Calculated band gap, Poisson's ratio and longitudinal speed of sound of crystals that contain cadmium

Calculations with PBEsol in VASP gave the band gap, Poisson's ratio and longitudinal speed of sound of 8 crystals that contain cadmium, which are collected in this table.

```
crystal      structure  band gap (eV)  Poisson's ratio  longitudinal speed of sound (km/s)
CdTe         rock salt           0.00           0.3270                               3.407
LuCdSn    half-Heusler           0.00           0.4265                               2.800
Y4CdHg3          Im-3m           0.00           0.3297                               3.469
Zn3CdO4           Pmm2           0.18           0.3888                               5.397
MgCd2S3           Imm2           1.68           0.3666                               4.591
Mg3CdTe4            Cm           1.76           0.3599                               3.512
Mg3CdTe4         P-43m           1.81           0.3550                               3.531
ZnCdC2N4         P-3m1           2.13           0.3961                               5.565
```

Where the band gap was larger, the longitudinal speed of sound was usually higher too. Mg3CdTe4 (Cm) and Zn3CdO4 went against this. With a band gap of 1.76 eV, Mg3CdTe4 (Cm) exceeded Zn3CdO4, at 0.18 eV, yet the longitudinal speed of sound of Mg3CdTe4 (Cm) was 3.512 km/s and thus lower than the 5.397 km/s of Zn3CdO4. A mean band gap of 1.75 eV was found for the 3 crystals that contain magnesium, compared with 0.46 eV for the remaining ones. With PBEsol, calculated band gaps usually come out smaller than measured values.